For 9 crystals of three elements, the table reports bulk modulus and transverse speed of sound as obtained from calculations with HSE06. These calculations were carried out in the unnamed code. The mean atomic mass is not a calculated result. It follows directly from the chemical formula.

| crystal | bulk modulus (GPa) | mean atomic mass (u) | transverse speed of sound (km/s) |
|---|---|---|---|
| MgHgTe2 (I-42d) | 39 | 120.0 | 1.6 |
| La3ScO (Pm-3m) | 57 | 95.5 | 2.3 |
| CaHgO2 (R-3m) | 73 | 68.2 | 1.8 |
| Ba4CaO5 (I4/m) | 77 | 66.9 | 2.7 |
| ZrHfAl4 (F-43m) | 123 | 62.9 | 4.1 |
| Zr3WSi2 (Fmm2) | 166 | 85.6 | 3.8 |
| Al3Ni4Ge (Im-3m) | 176 | 48.5 | 3.3 |
| W2SiGe3 (Amm2) | 210 | 102.3 | 3.9 |
| CaSiO3 (cubic perovskite) | 244 | 23.2 | 6.3 |

Where the bulk modulus is higher, the transverse speed of sound is usually higher as well. A counterexample is found in Al3Ni4Ge and ZrHfAl4. With 176 GPa against 123 GPa, Al3Ni4Ge has the higher bulk modulus. With 3.3 km/s against 4.1 km/s, its transverse speed of sound is still lower than that of ZrHfAl4.